Crystals of four elements: density and volume per atom

For 19 crystals of four elements, we compute the density and volume per atom with PBEsol, using the unnamed code, and collect the results in the table below. The formula of each crystal fixes its mean atomic mass, so this column is not a result of the calculations.

```
crystal      structure  density (g/cm³)  mean atomic mass (u)  volume per atom (Å³)
ZnCu2GeTe4         I-4             6.06                 96.94                  26.6
BaCaTi2O6         Amm2             5.08                 36.91                  12.1
Ti3CoNi4Si4         Pm             6.18                 45.80                  12.3
Ba2ZrGeO6        Fm-3m             6.80                 53.45                  13.1
Li4NbAg3O8        C2/m             5.55                 35.77                  10.7
CdNiTeSe           R3m             6.29                 94.42                  24.9
La2Al2GaAs        Imm2             5.73                 79.40                  23.0
Mg2CdHg2Te5       C222             5.87                120.02                  34.0
Al5In2AsP6          Cm             3.36                 44.67                  22.1
SnPbSO2           I4mm             7.77                 77.99                  16.7
Li4Cu3AgS4       I-42m             4.27                 37.88                  14.7
Zr2AuIrSn2         R3m            10.39                134.84                  21.5
ScCoBC            P4mm             5.04                 31.68                  10.4
CaSc2ZrO6       P4/mmm             4.31                 31.72                  12.2
NaNbSO2         P4/mmm             3.93                 35.99                  15.2
Cu2HgSiS4        I-42m             5.36                 60.50                  18.8
Mg2SnPbS4         Cmmm             4.84                 62.84                  21.6
CdCu2SiTe4       I-42m             5.92                 97.25                  27.3
InAgPdRe         F-43m            12.94                128.83                  16.5
```

The largest volume per atom we find is that of Mg2CdHg2Te5, 34.0 Å³, and the smallest volume per atom is that of ScCoBC, 10.4 Å³. Crystals with a higher mean atomic mass tend to have a larger volume per atom as well. Compared with La2Al2GaAs, InAgPdRe goes against the trend. It has a higher mean atomic mass, 128.83 u instead of 79.40 u, and still its volume per atom of 16.5 Å³ is smaller than the 23.0 Å³ of La2Al2GaAs. We find a further exception in SnPbSO2 and Al5In2AsP6. Although SnPbSO2 has the higher mean atomic mass (77.99 u for SnPbSO2, 44.67 u for Al5In2AsP6), its volume per atom of 16.7 Å³ is smaller than the 22.1 Å³ of Al5In2AsP6. The 4 crystals that contain tellurium have a mean volume per atom of 28.2 Å³, while the others average 16.1 Å³. Some of these crystals exist only on paper, and calculations like these do not reveal whether all of them can be made.